**Table of net spin moment per atom, work function and density of states near the Fermi level for films that contain copper**

Using GPAW with PBEsol, we calculated the net spin moment per atom, work function and density of states near the Fermi level of 12 films that contain copper. The table summarises these values.

\begin{tabular}{lrrrrr}
\hline
crystal & crystal structure & film & net moment per atom (μB) & work function (eV) & DOS within 0.2 eV of the Fermi level (states/eV per atom) \\
\hline
CoNiCu(0001) & – & 12 Å, Cu at the surface & 0.750 & 5.1 & 1.040 \\
Al2CoCu(110) & P4/mmm & 6.1 Å & 0.060 & 4.8 & 0.567 \\
NiCu(001) & C2/m & 3.8 Å & 0.141 & 5.2 & 1.768 \\
CoCu(001) & Pmmn & 20.1 Å & 0.771 & 4.5 & 0.899 \\
Ni2Cu3(001) & C2/m & 5.3 Å & 0.142 & 4.8 & 1.072 \\
TiCu2Au(110) & P4/mmm & 6.7 Å & 0.153 & 4.5 & 0.889 \\
SrMnCuAs2(100) & I-4m2 & 4.0 Å & 0.800 & 4.1 & 0.273 \\
CoNi2CuPt(001) & – & 12 Å, Pt at the surface & 0.581 & 5.5 & 1.339 \\
CoCu2(11-20) & CdI2 type & 5.0 Å & 0.569 & 4.5 & 0.784 \\
Co2Cu3(001) & Immm & 6.1 Å & 0.636 & 4.9 & 0.840 \\
MnCu2Sn(001) & Cmcm & 4.3 Å & 0.995 & 4.4 & 0.571 \\
Ni2Cu2Rh(001) & – & 12 Å, Rh at the surface & 0.225 & 5.1 & 1.216 \\
\hline
\end{tabular}

For the density of states near the Fermi level, the two extremes are NiCu(001), at 1.768 states/eV per atom, and SrMnCuAs2(100), at 0.273 states/eV per atom. There is a general tendency for the density of states near the Fermi level to be higher in crystals whose work function is larger. An exception appears with Al2CoCu(110) and CoCu(001). The density of states near the Fermi level of Al2CoCu(110) is lower (0.567 states/eV per atom, against 0.899 states/eV per atom for CoCu(001)), even though Al2CoCu(110) has the larger work function (4.8 eV, against 4.5 eV). For the 5 crystals that contain nickel, the mean density of states near the Fermi level comes to 1.287 states/eV per atom. The remaining crystals average 0.689 states/eV per atom.